### Calculated lattice parameter c, effective electron mass and minimum direct gap of crystals of space group R-3c that contain oxygen

For 7 crystals of space group R-3c that contain oxygen, the lattice parameter c, effective electron mass and minimum direct gap were calculated with LDA, using CP2K, and are collected in the table below.

| crystal | c (Å) | electron mass (mₑ) | minimum direct gap (eV) |
|---|---|---|---|
| MgCO3 | 14.72 | 1.1 | 5.7 |
| ZnCO3 | 14.64 | 0.7 | 4.6 |
| CdCO3 | 15.84 | 0.6 | 3.7 |
| ScBO3 | 15.03 | 1.3 | 4.3 |
| NaNO3 | 15.66 | 2.5 | 3.3 |
| Al2O3 | 12.88 | 0.4 | 6.4 |
| InBO3 | 15.31 | 0.5 | 3.4 |

There is a general trend in the table. When the lattice parameter c is larger, the minimum direct gap is in most cases smaller. The trend does not hold for MgCO3 and ZnCO3. Although MgCO3 has the larger lattice parameter c, 14.72 Å compared with 14.64 Å, its minimum direct gap of 5.7 eV is larger than that of ZnCO3, 4.6 eV. The minimum direct gap ranges from 3.3 eV for NaNO3 to 6.4 eV for Al2O3.